# Calculated mean nearest-neighbour distance and surface energy of films that contain indium

For this exercise we computed the mean nearest-neighbour distance and surface energy of 14 films that contain indium with PET-OMAD-S, using UPET 0.3.1, and collected the results in the following table.

```
crystal,crystal structure,film,mean nearest-neighbour distance (Å),surface energy (J/m²)
InCuO2(10-10),R-3m,5.7 Å,1.857,1.32
ScInN2(110),P4/mmm,6.8 Å,2.227,1.06
InP(110),zinc blende,8.4 Å,2.523,0.69
InSb(11-20),wurtzite,4.7 Å,2.782,0.36
AlIn2As3(100),I-4m2,6.3 Å,2.548,0.62
ScInO3(001),C2/m,13.1 Å,2.076,0.81
InPd2(100),Pnma,11.3 Å,2.696,1.36
In4CdAs4S(11-20),R3m,8.7 Å,2.576,0.49
AlGa3InAs5(010),Cm,6.2 Å,2.463,0.65
In3SbAsP(11-20),P3m1,4.3 Å,2.584,0.43
InBi(100),P4/nmm,9.8 Å,3.152,0.44
Ga2In3P5(100),I-4m2,6.0 Å,2.442,0.79
InAuTe2(11-20),R3m,9.3 Å,2.716,0.16
GaIn2Sb3(11-20),P3m1,9.0 Å,2.730,0.42
```

There is a general tendency in the table for the mean nearest-neighbour distance to decrease as the surface energy increases. You can see an exception in InPd2(100) and AlGa3InAs5(010): InPd2(100) has the higher surface energy of the two, 1.36 J/m² compared with 0.65 J/m², and still its mean nearest-neighbour distance (2.696 Å) is larger than that of AlGa3InAs5(010) (2.463 Å). The surface energy is highest for InPd2(100), at 1.36 J/m², and lowest for InAuTe2(11-20), at 0.16 J/m².